**Crystals that contain yttrium and their calculated elastic constant C44, elastic constant C13 and maximum zone-centre phonon frequency without LO shift**

This table gives the elastic constant C44, elastic constant C13 and maximum zone-centre phonon frequency without LO shift of 10 crystals that contain yttrium as calculated with PBEsol in VASP 6.6.1.

| crystal | structure | C44 (GPa) | C13 (GPa) | max. phonon at Γ, no LO shift (cm⁻¹) |
|---|---|---|---|---|
| Y2S3 | P-3m1 | 44.2 | 60 | 309 |
| YTlSe2 | R-3m | 31.1 | 31 | 197 |
| Y2ScAlN4 | P-42m | 52.3 | 128 | 601 |
| YSc2InN4 | I-4m2 | 134.8 | 115 | 511 |
| Y2CoAgBi2 | R3m | 46.8 | 53 | 190 |
| YN | P6_3/mmc | 99.5 | 72 | 437 |
| Y2GaN3 | P3m1 | 16.0 | 87 | 651 |
| Y4As2S3 | P-6m2 | 28.8 | 34 | 368 |
| Y3Mg2Zn | P-3m1 | 21.5 | 21 | 241 |
| Y3Zn2Au | P4/mmm | 43.6 | 55 | 164 |

Of all crystals in the table, Y2GaN3 has the highest maximum zone-centre phonon frequency without LO shift, at 651 cm⁻¹, and Y3Zn2Au the lowest, at 164 cm⁻¹. As a rule, where the maximum zone-centre phonon frequency without LO shift is higher, the elastic constant C13 is higher too. Compare Y3Mg2Zn with Y3Zn2Au: although Y3Mg2Zn has the higher maximum zone-centre phonon frequency without LO shift, 241 cm⁻¹ as opposed to 164 cm⁻¹, its elastic constant C13 (21 GPa) is lower than that of Y3Zn2Au (55 GPa). For the 4 crystals that contain nitrogen, the maximum zone-centre phonon frequency without LO shift averages 550 cm⁻¹. The others average 245 cm⁻¹.